### Computed lattice parameter a and density of states near the Fermi level of crystals of space group P3m1 that contain carbon

The table holds calculated lattice parameter a and density of states near the Fermi level. It covers 17 crystals of space group P3m1 that contain carbon. The method is rev-vdW-DF2, and the program is VASP. Unlike the other columns, the mean atomic mass needs no calculation. It is fixed by the formula.

| crystal | a (Å) | DOS within 0.2 eV of the Fermi level (states/eV per atom) | mean atomic mass (u) |
|---|---|---|---|
| V2Si3Sn2C3 | 3.14 | 0.712 | 46.0 |
| NbSi3Ge2C2 | 3.02 | 0.374 | 43.3 |
| V2Ge2SnC | 3.03 | 0.750 | 63.0 |
| SnC | 3.14 | 0.230 | 65.4 |
| SiPb3C2 | 3.37 | 0.311 | 112.3 |
| Ge2Sn3C | 3.54 | 0.294 | 85.6 |
| Si2SnPbC2 | 3.16 | 0.294 | 67.7 |
| HfC | 3.20 | 0.338 | 95.3 |
| NbSi3SnC3 | 3.09 | 0.459 | 41.5 |
| TaSi3C4 | 3.14 | 0.310 | 39.2 |
| GeC | 2.89 | 0.194 | 42.3 |
| SiGe3C2 | 3.11 | 0.297 | 45.0 |
| GePbSeC | 3.26 | 0.346 | 92.7 |
| Hf2Ge2SnC | 3.27 | 0.512 | 105.5 |
| Si2Ge2SnC | 3.21 | 0.270 | 55.4 |
| SiSn3C2 | 3.31 | 0.320 | 68.0 |
| Ti2Ge2SnC | 3.14 | 0.566 | 62.0 |

The density of states near the Fermi level ranges from 0.194 states/eV per atom for GeC to 0.750 states/eV per atom for V2Ge2SnC. The lattice parameters a and the densities of states near the Fermi level in this table are not clearly related.